For 9 crystals that contain selenium, the density and mean nearest-neighbour distance given here were obtained from calculations with PBEsol, performed in the unnamed code. The mean atomic mass given in the table is not a result of the calculations. It follows directly from the chemical formula.

```
crystal,density (g/cm³),mean nearest-neighbour distance (Å),mean atomic mass (u)
Ti5Se4 (I4/m),5.848,2.5816,61.69
AlAgSe2 (P-4m2),5.053,2.4634,73.20
AlGa2Ag3Se6 (C2),5.510,2.4691,80.32
LaInAg2Se2O2 (P4mm),7.452,2.4864,82.43
GaInSe2 (I4/mcm),5.795,2.6129,85.62
NbSe (WC type),8.240,2.6160,85.94
TeSe (P4/mmm),6.496,2.9205,103.29
PbSeS (P4/nbm),7.172,2.5213,106.08
Pb6TeSe3S2 (P2),8.155,2.9936,139.32
```

As a rule, though with some deviations, the crystals whose mean nearest-neighbour distance is larger are also those whose mean atomic mass is higher. Ti5Se4 and AlGa2Ag3Se6 do not follow the tendency. The mean nearest-neighbour distance is 2.5816 Å for Ti5Se4 and 2.4691 Å for AlGa2Ag3Se6, so larger for Ti5Se4, while the mean atomic mass of Ti5Se4 (61.69 u) is lower than that of AlGa2Ag3Se6 (80.32 u).